Crystals of space group P4/mmm and their densities of states near the Fermi level

Table entries give the densities of states near the Fermi level for 10 crystals of space group P4/mmm. These values come from WC calculations carried out in FLEUR MaX-R8.1. Structural relaxation preceded these calculations and was done with r2SCAN. Mean atomic masses are taken from the formula of each crystal.

| crystal | mean atomic mass (u) | DOS within 0.2 eV of the Fermi level (states/eV per atom) |
|---|---|---|
| InH2F | 33.96 | 0.07 |
| SrCuO2 | 45.79 | 0.18 |
| ZnSnS2 | 62.05 | 0.22 |
| Ga2Cu | 67.66 | 0.26 |
| Mg3Ag2P2S | 47.83 | 0.36 |
| Ru3MoSi2 | 75.89 | 0.40 |
| NbAu3 | 170.95 | 0.57 |
| AlRu3W2 | 116.31 | 0.82 |
| Ti5Cu3 | 53.75 | 0.84 |
| Ru4SiGe | 84.17 | 1.31 |

The density of states near the Fermi level ranges from 0.07 states/eV per atom for InH2F to 1.31 states/eV per atom for Ru4SiGe. The table shows a tendency for the density of states near the Fermi level to grow as the mean atomic mass grows. The tendency does not hold for Ru3MoSi2 and Ti5Cu3: Ru3MoSi2 has the higher mean atomic mass, 75.89 u against 53.75 u, but a lower density of states near the Fermi level, 0.40 states/eV per atom against 0.84 states/eV per atom. The tendency is broken once more by ZnSnS2 in comparison with Mg3Ag2P2S. Of the two, ZnSnS2 shows the higher mean atomic mass, 62.05 u as opposed to 47.83 u. Its density of states near the Fermi level of 0.22 states/eV per atom is lower than that of Mg3Ag2P2S, which is 0.36 states/eV per atom. The mean density of states near the Fermi level is 0.84 states/eV per atom for the 3 crystals that contain ruthenium. It is 0.36 states/eV per atom for all other crystals in the table.